### Tabulated effective hole mass and effective electron mass of crystals that contain calcium

Calculations with PBEsol in VASP provided the effective hole mass and effective electron mass of 8 crystals that contain calcium, which are listed in the table below.

```
crystal              structure  hole mass (mₑ)  electron mass (mₑ)
BaCa2PbBiSbS              I4mm           0.264               0.283
Ca6As2Br3Cl3             P-4m2           0.363               0.388
Ca6SeSO4                 P-3m1           0.552               0.468
CaZn5O6                   P3m1           0.771               0.195
CaSiO3        cubic perovskite           0.858               0.383
Ca6HfO8                  Fm-3m           1.264               0.680
CaZrO3                    Pnma           1.516               0.734
CaZnSnSe4                 Aem2           1.838               0.230
```

Here the effective electron mass varies without clear regard to the effective hole mass. The largest effective hole mass in the table belongs to CaZnSnSe4 (1.838 mₑ), the smallest to BaCa2PbBiSbS (0.264 mₑ).